# Crystals of space group P4/mmm compared by elastic constant C13, elastic constant C44, elastic constant C33 and mean nearest-neighbour distance

The table lists elastic constant C13, elastic constant C44, elastic constant C33 and mean nearest-neighbour distance for 7 crystals of space group P4/mmm, all calculated at the PET-OMAD-S level with UPET.

\begin{tabular}{lrrrr}
\hline
crystal & C13 (GPa) & C44 (GPa) & C33 (GPa) & mean nearest-neighbour distance (Å) \\
\hline
Ga2CuIr & 151.74 & 82 & 241 & 2.596 \\
NaLiSc2S4 & 27.03 & 36 & 224 & 2.543 \\
Ta3Si5 & 157.71 & 71 & 211 & 2.742 \\
Sc6InB2Sb & 27.80 & 58 & 189 & 2.487 \\
AlAg & 79.81 & 35 & 137 & 2.798 \\
MgGeTeSe & 20.26 & 25 & 136 & 2.840 \\
CdSnTeSe & 24.21 & 17 & 129 & 2.918 \\
\hline
\end{tabular}

In general, elastic constant C33 and elastic constant C44 go up together here, with a few departures. Not every pair fits. NaLiSc2S4 has 224 GPa for the elastic constant C33 and Ta3Si5 has 211 GPa, but the elastic constant C44 of NaLiSc2S4 (36 GPa) is lower than that of Ta3Si5 (71 GPa). At 82 GPa, the elastic constant C44 of Ga2CuIr is the highest in the set, while CdSnTeSe sits at the bottom with 17 GPa.